Crystals of space group P2 that contain selenium and their computed formation energy and band gap

Here we have 6 crystals of space group P2 that contain selenium. Their formation energy and band gap were computed with PBE+D3(BJ), using VASP 6.6.1. The mean atomic mass column is not a result of the calculations but follows from the formula.

```
crystal     mean atomic mass (u)  formation energy (eV/atom)  band gap (eV)
Cu2WSe2S2                   76.1                       -0.33           1.00
Ta2AlBiSe8                 102.5                       -0.58           0.00
ScTa2BiSe8                 104.0                       -0.80           0.29
Ta2GaBiSe8                 106.0                       -0.51           0.00
Ta2InBiSe8                 109.8                       -0.52           0.00
PdPtTe2Se2                 119.1                       -0.34           0.00
```

At one end of the formation energy range we find Cu2WSe2S2 with -0.33 eV/atom, and at the other end ScTa2BiSe8 with -0.80 eV/atom. For these crystals, the formation energy does not follow the band gap in any consistent way.

Measured band gaps are usually larger than those from PBE+D3(BJ).